The table below lists the lattice parameter a, elastic constant C13 and density of 13 crystals of space group I4mm, calculated with EAM in LAMMPS 22 Jul 2025.

```
crystal    a (Å)  C13 (GPa)  density (g/cm³)
AlCuAg      3.30         94            7.004
Fe2Co2Ni    2.82        156            8.442
Fe2CoNi2    2.53        139            8.514
Fe2Co2Ni3   2.51        140            8.613
CoNiCu      2.51        130            8.899
FeCoPd      2.68        160            9.702
Fe2CoPd2    2.84        172           10.023
TiTaCu2Ag   2.79        108           10.058
Fe2Co2Pd3   2.72        166           10.072
CoNi2Pd2    2.65        143           10.151
FeNi3Pt     2.62        161           12.271
CoNiPt      2.62        175           14.396
CoPdPt      2.69        209           14.699
```

The elastic constant C13 ranges from 94 GPa for AlCuAg up to 209 GPa for CoPdPt. In most cases, a crystal with a higher density also has a higher elastic constant C13, though this should be read as a tendency rather than a strict rule. TiTaCu2Ag is one case that doesn't fit. Its density of 10.058 g/cm³ is higher than the 8.442 g/cm³ of Fe2Co2Ni. Its elastic constant C13 of 108 GPa is lower than the 156 GPa of Fe2Co2Ni. Although the density of TiTaCu2Ag, 10.058 g/cm³, is close to that of Fe2Co2Pd3, 10.072 g/cm³, the elastic constant C13 of the two is clearly different: 108 GPa against 166 GPa. Among the crystals, 3 contain copper. Their elastic constant C13 averages 111 GPa, and that of the others averages 162 GPa.